**Computed distance to the site's neighbours and change in volume per atom of selected point defects in crystals that contain tin**

For 16 point defects in crystals that contain tin, the distance to the site's neighbours and change in volume per atom were calculated in SIESTA 5.4.2 with LDA. The results are tabulated here.

```json
[
  {"crystal": "SnC", "crystal structure": "P3m1", "defect": "8.33% N", "mean distance to neighbours (Å)": 1.531, "change in volume (%)": 0.2},
  {"crystal": "Ba2ZrSnO6", "crystal structure": "P4/mmm", "defect": "8.33% N", "mean distance to neighbours (Å)": 2.081, "change in volume (%)": 1.0},
  {"crystal": "BaSnO3", "crystal structure": "cubic perovskite", "defect": "4.17% S", "mean distance to neighbours (Å)": 2.297, "change in volume (%)": 3.5},
  {"crystal": "Ge3Sn", "crystal structure": "R3m", "defect": "16.7% P", "mean distance to neighbours (Å)": 2.444, "change in volume (%)": -1.4},
  {"crystal": "Si5Ge4Sn3", "crystal structure": "P3m1", "defect": "16.7% Ga", "mean distance to neighbours (Å)": 2.482, "change in volume (%)": -2.0},
  {"crystal": "SnSeS", "crystal structure": "P-3m1", "defect": "12.5% Ta", "mean distance to neighbours (Å)": 2.528, "change in volume (%)": -0.4},
  {"crystal": "GeSn", "crystal structure": "zinc blende", "defect": "12.5% In", "mean distance to neighbours (Å)": 2.600, "change in volume (%)": -0.2},
  {"crystal": "Sn5Se7S3", "crystal structure": "P3m1", "defect": "4.76% P", "mean distance to neighbours (Å)": 2.604, "change in volume (%)": -1.6},
  {"crystal": "Ni3Sn2S2", "crystal structure": "R-3m", "defect": "12.5% As", "mean distance to neighbours (Å)": 2.639, "change in volume (%)": -1.4},
  {"crystal": "Si3Sn", "crystal structure": "P-4m2", "defect": "10% Bi", "mean distance to neighbours (Å)": 2.668, "change in volume (%)": 0.4},
  {"crystal": "Si4Ge3Sn", "crystal structure": "Pm", "defect": "16.7% Bi", "mean distance to neighbours (Å)": 2.680, "change in volume (%)": 4.3},
  {"crystal": "Ge7Sn3", "crystal structure": "Cm", "defect": "16.7% Sb", "mean distance to neighbours (Å)": 2.742, "change in volume (%)": 1.3},
  {"crystal": "TiSn3S8", "crystal structure": "R-3m", "defect": "Br-doped, cell of 24 atoms", "mean distance to neighbours (Å)": 2.829, "change in volume (%)": 1.7},
  {"crystal": "CuAg5Sn2", "crystal structure": "P2_1/m", "defect": "12.5% Bi", "mean distance to neighbours (Å)": 2.964, "change in volume (%)": 1.2},
  {"crystal": "Li2Sn5", "crystal structure": "P4/mbm", "defect": "5% Bi", "mean distance to neighbours (Å)": 3.076, "change in volume (%)": 1.0},
  {"crystal": "YSn3", "crystal structure": "Cu3Au type", "defect": "25% Hf", "mean distance to neighbours (Å)": 3.197, "change in volume (%)": -1.7}
]
```

In this set, the change in volume per atom is no guide to the distance to the site's neighbours. The largest change in volume per atom belongs to Si4Ge3Sn with 16.7% Bi, at 4.3 %. The smallest change in volume per atom belongs to Si5Ge4Sn3 with 16.7% Ga, at -2.0 %.